Table of bulk modulus and maximum zone-centre phonon frequency without LO shift for crystals of three elements

Below are the bulk modulus and maximum zone-centre phonon frequency without LO shift of 7 crystals of three elements. Every value was computed with PET-MAD-S 1.6+D3(BJ) using UPET.

```
crystal	bulk modulus (GPa)	max. phonon at Γ, no LO shift (cm⁻¹)
Y3In5N8 (Cmm2)	169	589.9
Hf3Si3N8 (R-3m)	242	921.8
GeBiTe3 (P-31m)	24	280.4
NbVO5 (Pmn2_1)	116	996.7
Hg7Se3S4 (R3m)	52	273.1
In4Se3S (Pmn2_1)	29	283.0
V3Al3N8 (R-3m)	227	845.6
```

- There is a general tendency here: where the bulk modulus is higher, the maximum zone-centre phonon frequency without LO shift is usually higher as well.
- Comparing V3Al3N8 and NbVO5 shows an exception. The bulk modulus is higher for V3Al3N8 (227 GPa) than for NbVO5 (116 GPa). The maximum zone-centre phonon frequency without LO shift, however, is lower for V3Al3N8 (845.6 cm⁻¹) than for NbVO5 (996.7 cm⁻¹).
- The 3 crystals that contain nitrogen have a mean maximum zone-centre phonon frequency without LO shift of 785.8 cm⁻¹, compared with 458.3 cm⁻¹ for the rest.